The rows hold 10 crystals of three elements. Their formation energy, Poisson's ratio, band gap and shear modulus are calculated values, obtained with rVV10 in the unnamed plane-wave code.

| crystal | structure | formation energy (eV/atom) | Poisson's ratio | band gap (eV) | shear modulus (GPa) |
|---|---|---|---|---|---|
| H8SeC13 | P2/c | −0.0248 | 0.3788 | 2.21 | 3.5 |
| C4S3Br4 | P-1 | 0.0185 | 0.3198 | 1.02 | 6.2 |
| CaHfBr6 | Pmma | −1.7932 | 0.3156 | 1.02 | 11.5 |
| ReTeSe | P-3m1 | 0.1479 | 0.3638 | 0.00 | 11.7 |
| ZrSnS4 | P2/m | −1.0378 | 0.2766 | 0.00 | 19.3 |
| W3Te4S2 | P1 | −0.2619 | 0.2590 | 0.74 | 24.2 |
| W4Te5S3 | Cm | −0.2894 | 0.2339 | 0.68 | 28.7 |
| W2Te3S | Cm | −0.1728 | 0.2192 | 0.64 | 29.2 |
| TaNb3S8 | P-3m1 | −1.1467 | 0.2371 | 0.00 | 29.6 |
| ZnWO4 | C2/c | −2.0671 | 0.2515 | 3.07 | 37.9 |

No crystal in the table exceeds ZnWO4 in shear modulus, at 37.9 GPa. None falls below H8SeC13, at 3.5 GPa. Crystals with a higher shear modulus tend to have a lower Poisson's ratio. Exceptions exist. Take ZnWO4: its shear modulus, 37.9 GPa, is higher than that of W4Te5S3, 28.7 GPa. Yet its Poisson's ratio, 0.2515, is higher than that of W4Te5S3, 0.2339. Averaged over the 4 crystals that contain tungsten, the shear modulus is 30.0 GPa. Over all other crystals it is 13.6 GPa.